Using LDA as implemented in SIESTA, the band gap, effective electron mass and mean nearest-neighbour distance were calculated for 11 crystals of space group R3m. The results are shown below.

<table>
<tr><th>crystal</th><th>band gap (eV)</th><th>electron mass (mₑ)</th><th>mean nearest-neighbour distance (Å)</th></tr>
<tr><td>AlGaIn3P5</td><td>0.824</td><td>0.11</td><td>2.42</td></tr>
<tr><td>InBN2</td><td>1.065</td><td>0.21</td><td>1.70</td></tr>
<tr><td>Al4GaN5</td><td>2.860</td><td>0.38</td><td>1.88</td></tr>
<tr><td>MgZnO2</td><td>1.883</td><td>0.25</td><td>1.95</td></tr>
<tr><td>Ga3In2N5</td><td>0.513</td><td>0.08</td><td>1.97</td></tr>
<tr><td>Zn2Cd2Te3Se</td><td>0.565</td><td>0.06</td><td>2.60</td></tr>
<tr><td>Ga3In2P5</td><td>0.883</td><td>0.09</td><td>2.38</td></tr>
<tr><td>Ga4TeSe2S</td><td>0.514</td><td>0.09</td><td>2.45</td></tr>
<tr><td>Zn5Se2S3</td><td>1.589</td><td>0.14</td><td>2.34</td></tr>
<tr><td>MgSiN2</td><td>1.562</td><td>0.40</td><td>1.78</td></tr>
<tr><td>Zn2HgS3</td><td>0.785</td><td>0.11</td><td>2.35</td></tr>
</table>

The band gap ranges from 0.513 eV for Ga3In2N5 up to 2.860 eV for Al4GaN5. If we order the crystals by band gap, the effective electron mass mostly increases along the list as well. Not every pair follows this. Although MgZnO2 has a larger band gap than MgSiN2 (1.883 eV against 1.562 eV), its effective electron mass is smaller (0.25 mₑ against 0.40 mₑ). The band gap is 1.589 eV for Zn5Se2S3 and 1.562 eV for MgSiN2, nearly the same. The effective electron mass, however, is 0.14 mₑ for the first and 0.40 mₑ for the second.